**Density of states near the Fermi level, change in volume per atom and distance to the site's neighbours across nickel-doped crystals**

For 18 nickel-doped crystals, density of states near the Fermi level, change in volume per atom and distance to the site's neighbours were calculated with r2SCAN using the unnamed plane-wave code. The results are tabulated below.

| crystal | crystal structure | defect | DOS within 0.4 eV of the Fermi level (states/eV per atom) | change in volume (%) | mean distance to neighbours (Å) |
|---|---|---|---|---|---|
| TaAlCo2 | Heusler | Ni-doped, cell of 32 atoms | 0.20 | 0.316 | 2.5834 |
| CaSi2 | R-3m | Ni-doped, −1.2% biaxial strain in the (0001) plane, cell of 48 atoms | 0.22 | −0.345 | 2.2438 |
| Al5Mo | R-3c | Ni-doped, cell of 48 atoms | 0.22 | −0.596 | 2.7222 |
| ZrTiSi4 | Amm2 | Ni-doped, cell of 30 atoms | 0.27 | −0.942 | 2.6361 |
| Fe2O3 | R-3c | Ni-doped, cell of 40 atoms | 0.30 | 13.725 | 2.0631 |
| TiAlCu2 | Heusler | Ni-doped, cell of 32 atoms | 0.39 | −0.455 | 2.5602 |
| CoCuSn4 | P4/mmm | Ni-doped, cell of 24 atoms | 0.41 | −1.217 | 2.6941 |
| TiN | rock salt | Ni-doped, cell of 32 atoms | 0.41 | −0.224 | 2.1230 |
| V2N3 | P-3m1 | Ni-doped, cell of 35 atoms | 0.43 | 0.136 | 2.1161 |
| W | bcc | Ni-doped, cell of 32 atoms | 0.48 | −0.795 | 2.7292 |
| AlPt3 | I4/mcm | Ni-doped, cell of 32 atoms | 0.52 | −0.930 | 2.7161 |
| CaFe2As2 | I4/mmm | Ni-doped, cell of 25 atoms | 0.56 | 0.365 | 2.3445 |
| Ir3W | P6_3/mmc | Ni-doped, cell of 24 atoms | 0.57 | −0.839 | 2.7092 |
| TiCoSi | P-62m | Ni-doped, cell of 27 atoms | 0.63 | 0.190 | 2.6291 |
| Zr5CuPb3 | P6_3/mcm | Ni-doped, cell of 36 atoms | 0.74 | −0.020 | 2.7065 |
| ThAl2 | cubic Laves | Ni-doped, cell of 24 atoms | 0.77 | −1.759 | 2.7274 |
| Ru | fcc | Ni-doped, cell of 27 atoms | 1.00 | −0.691 | 2.6759 |
| VRh | P4/mmm | Ni-doped, cell of 32 atoms | 1.02 | −0.776 | 2.6203 |

In most cases, the distance to the site's neighbours decreases as the change in volume per atom increases. An exception: the change in volume per atom of Ni-doped Al5Mo is larger than that of Ni-doped ZrTiSi4 (−0.596 % against −0.942 %), whereas its distance to the site's neighbours is larger (2.7222 Å against 2.6361 Å). The distance to the site's neighbours is largest for Ni-doped W, at 2.7292 Å, and smallest for Ni-doped Fe2O3, at 2.0631 Å.